# Crystals of space group Fm-3m and their lattice parameter a and Fermi velocity

The table below lists the lattice parameter a and Fermi velocity of 7 crystals of space group Fm-3m, calculated with PBE in VASP.

| crystal | a (Å) | mean Fermi velocity (×10⁵ m/s) |
|---|---|---|
| AlNi3 | 5.67 | 3.026 |
| Fe3Ge | 5.72 | 2.934 |
| ZrZn3 | 6.41 | 5.161 |
| LaSc3 | 7.61 | 2.325 |
| AlCu3 | 5.86 | 11.735 |
| Li3Hg | 6.53 | 7.681 |
| Li3Ga | 6.35 | 8.068 |

In this set of crystals, the Fermi velocity does not follow the lattice parameter a in any clear way. At 11.735 ×10⁵ m/s, the Fermi velocity of AlCu3 is the highest in the table, while LaSc3 has the lowest, 2.325 ×10⁵ m/s.